## Point defects in crystals that contain oxygen: calculated maximum atomic spin moment and gap between filled and empty levels

We begin with a table of 9 point defects in crystals that contain oxygen. It shows the maximum atomic spin moment and gap between filled and empty levels of each crystal, calculated in SIESTA with PBE+U. These calculations start from crystal structures that had been relaxed with r2SCAN.

```
crystal    crystal structure                        defect  max. spin moment of an atom (μB)  gap between filled and empty levels (eV)
MgZnO2                    Pm    Cu-doped, cell of 24 atoms                             0.703                                      1.18
HfVO4                 Pmn2_1    Sb-doped, cell of 24 atoms                             1.530                                      0.19
ZrCrO3                  Pnma                       8.33% N                             3.616                                      0.00
ZrHfTi2O8                 Cm    Al-doped, cell of 36 atoms                             0.233                                      0.08
TiO2                  P3_121     F-doped, cell of 27 atoms                             0.369                                      0.27
LiVMnO4                 Cmcm                       4.17% N                             4.606                                      0.62
Zr2HfTiO8              I-42m  Zr vacancy, cell of 23 atoms                             0.702                                      0.05
AlCuO2                  R-3m    Mn-doped, cell of 28 atoms                             4.204                                      0.36
MnAgPO4                  P-1    Si-doped, cell of 28 atoms                             4.610                                      0.00
```

The gap between filled and empty levels does not follow the maximum atomic spin moment in any clear way here.